### A comparison of density, Debye temperature, volume per atom and shear modulus in crystals of space group Cm that contain carbon

Calculations with PET-OMat-S in UPET provided the density, Debye temperature, volume per atom and shear modulus of 13 crystals of space group Cm that contain carbon, which are presented in the following table.

```
crystal        density (g/cm³)  elastic Debye temperature (K)  volume per atom (Å³)  shear modulus (GPa)
GeSn3C2                    6.2                          334.2                20.157                   47
Ta5VC2N4                  12.5                          537.1                11.450                  168
Hf3Nb3C2N4                10.7                          540.0                11.562                  146
Ta2NbWMo2C3N3             11.9                          560.6                10.569                  163
GePb3C2                    8.5                          217.1                23.316                   30
Si7Ge3C2                   3.5                          548.0                17.276                   65
Nb3CrC2                    7.4                          485.5                13.264                   88
Hf2TaNb2CN4               11.5                          477.5                11.444                  120
SiGe5C4                    5.4                          618.5                13.527                  109
Ta2CrW3C6                 13.6                          584.2                10.518                  205
Sn5C3                      6.3                          278.1                20.894                   33
Hf2TaNbWC5                12.6                          545.3                11.555                  175
Zr2Hf4C5N                 10.7                          566.9                12.572                  172
```

The data suggest a general tendency: where the Debye temperature is higher, the shear modulus is usually higher too. An exception is SiGe5C4. Its Debye temperature (618.5 K) is higher than that of Hf2TaNbWC5 (545.3 K), yet its shear modulus, 109 GPa, is lower than the 175 GPa of Hf2TaNbWC5. The Debye temperature ranges from 217.1 K for GePb3C2 to 618.5 K for SiGe5C4. With Debye temperature values of 548.0 K and 545.3 K, Si7Ge3C2 and Hf2TaNbWC5 are almost indistinguishable in this respect, whereas their shear modulus values, 65 GPa and 175 GPa, are clearly distinct.